# Point defects in crystals that contain germanium, calculated maximum atomic spin moment and density of states near the Fermi level

Entries: 10 point defects in crystals that contain germanium. For each, maximum atomic spin moment and density of states near the Fermi level as calculated with PBE (VASP).

```
crystal     crystal structure                                           defect  max. spin moment of an atom (μB)  DOS within 0.4 eV of the Fermi level (states/eV per atom)
Co2Ni2SiGe                 Pm                                           25% Pt                               0.6                                                        0.7
MnCo2Ge               Heusler                     Ge vacancy, cell of 31 atoms                               2.9                                                        0.5
CoNiGe2                Pmc2_1  12.5% Fe, +2% biaxial strain in the (100) plane                               1.1                                                        0.5
Mn2AlInGe2               P4mm                                         12.5% Si                               2.2                                                        0.5
FeNi4Ir2Ge               Pmmm  25% Cu, −0.5% biaxial strain in the (100) plane                               2.9                                                        0.8
MnGaGe                 P4/nmm                                           25% Ti                               2.4                                                        0.4
Si3Ge4Sn                 P3m1                       Mn-doped, cell of 32 atoms                               3.4                                                        0.1
GeFe2O4                spinel                       Ga-doped, cell of 28 atoms                               3.7                                                        0.5
MoSiGe                   I4mm                       Mn-doped, cell of 27 atoms                               0.9                                                        0.2
VFeCoGe                 F-43m                       Cr-doped, cell of 32 atoms                               2.1                                                        0.7
```

No clear relation between maximum atomic spin moment and density of states near the Fermi level in this table. Crystals that contain nickel: 3, mean maximum atomic spin moment 1.5 μB. All others: mean 2.5 μB. The largest maximum atomic spin moment belongs to Ga-doped GeFe2O4 (3.7 μB) and the smallest to Co2Ni2SiGe with 25% Pt (0.6 μB).